Calculated band gap and surface energy across films with (100) faces that contain phosphorus

In what follows, 14 films with (100) faces that contain phosphorus are compared by their band gap and surface energy, all calculated with PBE in VASP.

```
crystal           crystal structure    film  band gap (eV)  surface energy (J/m²)
TaVP2(100)                     Imm2   9.7 Å           0.00                   2.65
Nb2AsP(100)                    Imm2   8.5 Å           0.00                   2.38
LaNi2P2(100)                 I4/mmm   4.0 Å           0.00                   1.23
AlGa4P5(100)                    I-4   4.4 Å           0.00                   1.21
NaMnP(100)                   P4/nmm   7.5 Å           0.00                   0.95
Ga5As2P3(100)                 I-4m2   5.9 Å           0.36                   0.71
Al2GaP3(100)                  I-4m2   3.9 Å           2.22                   0.66
GaIn2P3(100)                  I-4m2   6.1 Å           0.54                   0.66
BaGaCuP2(100)                 I-4m2   4.0 Å           0.45                   0.57
In5As2P3(100)                 I-4m2   6.4 Å           0.56                   0.56
Ga2In3As2P3(100)               Imm2   8.3 Å           1.04                   0.52
SnP(100)                       I4mm  11.6 Å           0.00                   0.50
Ga5Sb2As2P(100)                Imm2   8.3 Å           0.94                   0.49
Ga2AsP(100)                  Pmn2_1   4.0 Å           1.91                   0.45
```

The surface energy ranges from 0.45 J/m² for Ga2AsP(100) to 2.65 J/m² for TaVP2(100). Crystals with a larger band gap mostly have a lower surface energy. Against this tendency, Al2GaP3(100) has a larger band gap than SnP(100) (2.22 eV against 0.00 eV) but a higher surface energy (0.66 J/m² against 0.50 J/m²). Among the 8 crystals that contain gallium, the mean surface energy is 0.66 J/m², compared with 1.38 J/m² for the remaining ones.